**The lattice parameter a, density and band gap of crystals of space group P-4m2 that contain oxygen**

We look at the lattice parameter a, density and band gap of 9 crystals of space group P-4m2 that contain oxygen. The numbers are calculated, not measured. The method is r2SCAN+D3(BJ), and the program is the unnamed code. The mean atomic mass follows from the formula, not from the calculations.

```
crystal,a (Å),density (g/cm³),mean atomic mass (u),band gap (eV)
Zr3HfO8,3.5867,7.20,48,4.706
TaAlO4,3.3748,7.74,45,3.530
ScTaO4,3.4808,7.71,48,3.072
YTaO4,3.5554,8.18,56,2.865
MgZnO2,3.2299,4.33,30,2.562
ZrHf2WO8,3.5632,9.82,63,0.000
Zr2HfWO8,3.5684,8.66,56,0.000
Hf3WO8,3.5580,10.99,71,0.000
Zr3WO8,3.5737,7.51,49,0.000
```

The range of the density runs from 4.33 g/cm³ for MgZnO2 to 10.99 g/cm³ for Hf3WO8. Crystals with a higher mean atomic mass mostly have a higher density as well. This is a tendency, not a strict rule. Zr3WO8 and TaAlO4 do not fit the tendency. Zr3WO8 has a higher mean atomic mass (49 u, against 45 u for TaAlO4). Its density is lower all the same (7.51 g/cm³, against 7.74 g/cm³). The atoms of Zr3WO8 are heavier than those of TaAlO4. Yet Zr3WO8 is the less dense of the two. The reason is volume. Each atom of Zr3WO8 takes up 10.79 Å³, against 9.72 Å³ for TaAlO4. Density is mean atomic mass over volume per atom, so the extra room decides.